### Crystals that contain tellurium: calculated density and volume per atom

Using the unnamed code at the PBE level, the density and volume per atom were computed for 9 crystals that contain tellurium, and the table below reports them. The mean atomic mass listed here is derived from the formula, not computed by the workflow.

```
crystal                 density (g/cm³)  volume per atom (Å³)  mean atomic mass (u)
Ta3Te2 (Aem2)                     9.828                26.967                 159.6
Ge3Bi2Te3Se3 (C2/m)               6.422                29.513                 114.1
Sb4Te3Se3 (C2/m)                  5.744                31.994                 110.7
Ga2CdTe4 (I-4)                    5.368                33.685                 108.9
CdCu2GeTe4 (I-4)                  5.759                29.647                 102.8
Mg2ZnCdTe4 (P1)                   4.547                33.633                  92.1
In2GeTe2S2 (Imm2)                 4.945                29.818                  88.8
NaSc2AgTe2Se2 (P4/mmm)            5.419                24.281                  79.2
Zn3Be2Te3S2 (Cm)                  4.742                23.151                  66.1
```

Looking at the density column, Ta3Te2 stands at the top with 9.828 g/cm³, whereas Mg2ZnCdTe4, at 4.547 g/cm³, has the lowest density of the table. In general, a higher mean atomic mass goes along with a higher density in these crystals, with some exceptions. Not every pair fits the tendency. The mean atomic mass of Mg2ZnCdTe4 (92.1 u) is higher than that of NaSc2AgTe2Se2 (79.2 u), but the density of Mg2ZnCdTe4, 4.547 g/cm³, is lower than the 5.419 g/cm³ found for NaSc2AgTe2Se2. The atoms of Mg2ZnCdTe4 are heavier than those of NaSc2AgTe2Se2, yet Mg2ZnCdTe4 is less dense. The reason lies in the volume, since each atom occupies 33.633 Å³ in Mg2ZnCdTe4 and only 24.281 Å³ in NaSc2AgTe2Se2, and density follows from mass divided by volume per atom.